## Product of resistivity and mean free path and minimum optical phonon frequency of crystals of two elements

We calculated product of resistivity and mean free path and minimum optical phonon frequency for 10 crystals of two elements with PBEsol, running GPAW 26.7.0. The values follow.

| crystal | structure | resistivity × mean free path (×10⁻¹⁶ Ω m²) | min. optical phonon at Γ (cm⁻¹) |
|---|---|---|---|
| V3Mo | P4/mmm | 4.3 | 204.91 |
| CuRh | P-3m1 | 6.7 | 80.65 |
| TiRh3 | Cu3Au type | 6.9 | 171.83 |
| HfRh3 | Cu3Au type | 7.1 | 135.82 |
| NbW2 | P-3m1 | 7.9 | 156.37 |
| CoCu3 | Cu3Au type | 8.6 | 180.55 |
| TiSi2 | Fddd | 12.2 | 188.14 |
| TiAg | P4/nmm | 13.1 | 98.26 |
| NbGa3 | I4/mmm | 45.7 | 96.98 |
| MoSi2 | I4/mmm | 51.5 | 278.03 |

The minimum optical phonon frequency is highest for MoSi2 and lowest for CuRh. Minimum optical phonon frequency and product of resistivity and mean free path show no clear relation in this table. The minimum optical phonon frequency hardly separates TiAg (98.26 cm⁻¹) from NbGa3 (96.98 cm⁻¹). Their products of resistivity and mean free path, 13.1 ×10⁻¹⁶ Ω m² and 45.7 ×10⁻¹⁶ Ω m², are clearly apart.